We now look at 9 silicon-doped crystals. Their change in volume per atom and distance to the site's neighbours, as given below, come from PBEsol calculations carried out in VASP.

\begin{tabular}{lrrrr}
\hline
crystal & crystal structure & defect & change in volume (\%) & mean distance to neighbours (Å) \\
\hline
GaInSb2 & P3m1 & Si-doped, cell of 36 atoms & -1.76 & 2.494 \\
PdGe & Pnma & Si-doped, cell of 32 atoms & -0.49 & 2.603 \\
YSc2GaN4 & Pmmm & Si-doped, cell of 32 atoms & 4.80 & 2.500 \\
LiMg7 & P-6m2 & Si-doped, cell of 32 atoms & -1.94 & 3.095 \\
AlIn5As4P2 & Pmm2 & Si-doped, cell of 24 atoms & -1.28 & 2.389 \\
Cs4NCl & P-43m & Si-doped, cell of 24 atoms & 7.15 & 3.510 \\
ScAlN2 & C2/m & Si-doped, +1\% biaxial strain in the (001) plane, cell of 32 atoms & -0.09 & 2.026 \\
AlGaInP3 & Imm2 & Si-doped, cell of 30 atoms & 0.65 & 2.481 \\
Al2PN & P3m1 & Si-doped, −2\% biaxial strain in the (0001) plane, cell of 36 atoms & -0.06 & 1.805 \\
\hline
\end{tabular}

We find no clear connection between the distance to the site's neighbours and the change in volume per atom in these crystals. Si-doped GaInSb2 and Si-doped YSc2GaN4 have nearly the same distance to the site's neighbours (2.494 Å and 2.500 Å), yet their values of change in volume per atom differ clearly: −1.76 % against 4.80 %.